Below are 7 crystals that contain sulfur with their degree of spin polarisation near the Fermi level, density of states near the Fermi level and maximum atomic spin moment. All values come from r2SCAN+D3(BJ) calculations run in the unnamed code. The crystal structures were relaxed beforehand with PBE+D3(BJ).

```
crystal    structure  degree of spin polarisation (%)  DOS within 0.2 eV of the Fermi level (states/eV per atom)  max. spin moment of an atom (μB)
ZrReTe2S2      P-6m2                              0.6                                                       0.82                               0.3
VPtS4           P2/m                             64.0                                                       0.43                               1.2
VReTe2S2       P-6m2                             14.7                                                       0.38                               1.0
HfVS4           C2/m                             88.8                                                       0.32                               1.1
VSn2S6         P-3m1                             91.6                                                       0.29                               1.3
VMoTe2S2        P3m1                             36.5                                                       0.16                               0.8
VWS4           P-6m2                             58.5                                                       0.14                               0.9
```

The largest maximum atomic spin moment in the table belongs to VSn2S6 (1.3 μB), the smallest to ZrReTe2S2 (0.3 μB). The degree of spin polarisation near the Fermi level and the maximum atomic spin moment tend to rise together: where the degree of spin polarisation near the Fermi level is higher, the maximum atomic spin moment is usually larger.

HfVS4 goes against this tendency. Its degree of spin polarisation near the Fermi level is higher than that of VPtS4 (88.8 % against 64.0 %), yet its maximum atomic spin moment is smaller (1.1 μB against 1.2 μB). Among the 3 crystals that contain tellurium, the maximum atomic spin moment averages 0.7 μB. The other crystals average 1.1 μB.